# Crystals of four elements: effective electron mass, effective hole mass and minimum direct gap

Listed here are 6 crystals of four elements with their effective electron mass, effective hole mass and minimum direct gap. The values come from calculations with rev-vdW-DF2, run in VASP. The geometries used here come from an earlier relaxation with PBE+D3(BJ). Being fixed by the formula, the mean atomic mass is listed for reference and was not calculated.

| crystal | structure | mean atomic mass (u) | electron mass (mₑ) | hole mass (mₑ) | minimum direct gap (eV) |
|---|---|---|---|---|---|
| Bi2SCl2O | P-4m2 | 89.49 | 0.276 | 0.744 | 1.6 |
| Bi2SI2O | P-4m2 | 119.97 | 0.201 | 0.878 | 1.5 |
| W2Mo2SeS7 | Pm | 71.91 | 0.616 | 0.718 | 1.3 |
| ZrHfSeS5 | Pm | 63.62 | 0.301 | 0.620 | 0.9 |
| HfSn2SeS5 | Cm | 72.80 | 0.596 | 0.451 | 0.8 |
| ScSbTe2Se | Cm | 100.18 | 0.549 | 0.658 | 0.5 |

Between ScSbTe2Se, at 0.5 eV, and Bi2SCl2O, at 1.6 eV, lie all other minimum direct gaps of the table. A larger minimum direct gap goes, on the whole, with a larger effective hole mass. Compared with Bi2SI2O, Bi2SCl2O has a larger minimum direct gap, 1.6 eV against 1.5 eV. Even so, its effective hole mass of 0.744 mₑ is smaller than that of Bi2SI2O, 0.878 mₑ.

Calculations of this kind do not show whether all of these crystals can be made, and some exist only on paper.